For 10 films that contain lithium, the density of states near the Fermi level, work function and mean nearest-neighbour distance were calculated with PBE using VASP, and the results are collected in the following table.

| crystal | crystal structure | film | DOS within 0.2 eV of the Fermi level (states/eV per atom) | work function (eV) | mean nearest-neighbour distance (Å) |
|---|---|---|---|---|---|
| Li2Zn(11-20) | R3m | 5.7 Å | 0.40 | 2.93 | 2.627 |
| LiAuSn(10-10) | – | 8 Å, Sn at the surface | 0.31 | 4.52 | 2.831 |
| LiInCdNi(110) | F-43m | 6.8 Å | 0.50 | 3.99 | 2.722 |
| LiC6(10-10) | P6/mmm | 7.5 Å | 0.30 | 5.52 | 1.489 |
| LiO2(001) | Pnnm | 6.6 Å | 0.80 | 4.85 | 1.569 |
| LiPd3(111) | Cu3Au type | 4.5 Å | 1.11 | 4.75 | 2.711 |
| LiFeO2(001) | I4_1/amd | 6.3 Å | 0.39 | 4.63 | 2.021 |
| LiAl3(100) | – | 10 Å, Al at the surface | 0.40 | 4.04 | 2.803 |
| LiAg(110) | CsCl type | 13.5 Å | 0.32 | 3.47 | 2.724 |
| Li2Mg5W7(100) | – | 12 Å, Li at the surface | 0.74 | 3.25 | 2.672 |

The density of states near the Fermi level spans from 0.30 states/eV per atom for LiC6(10-10) up to 1.11 states/eV per atom for LiPd3(111). As far as this table shows, the density of states near the Fermi level cannot be told from the mean nearest-neighbour distance. LiPd3(111) and LiAg(110) have nearly the same mean nearest-neighbour distance, 2.711 Å and 2.724 Å, but clearly different density of states near the Fermi level, 1.11 states/eV per atom and 0.32 states/eV per atom.